# Calculated surface energy and band gap of films that contain aluminium

Using the unnamed code, HSE06 calculations were carried out for 8 films that contain aluminium. The table holds their calculated surface energy and band gap.

```
crystal	crystal structure	film	surface energy (J/m²)	band gap (eV)
AlSiP3(001)	Pnma	6.1 Å	0.428	1.87
SrAlGaSe4(101)	P4/nbm	9.6 Å	0.556	2.92
GaAlAs2(110)	I-42d	14.0 Å	0.755	1.44
ZnAl4As4Se(11-20)	R3m	6.0 Å	0.772	1.04
AlAgO2(10-10)	P6_3/mmc	12.5 Å	0.824	2.48
Sr3Al2O6(101)	I4/mmm	7.4 Å	0.935	3.77
AlCu2BS4(100)	I-4	10.1 Å	1.098	1.77
AlWO4(110)	C2/m	9.7 Å	1.492	2.24
```

AlWO4(110) had the highest surface energy, at 1.492 J/m², and AlSiP3(001) the lowest, at 0.428 J/m². The surface energy and the band gap showed no evident connection across these crystals.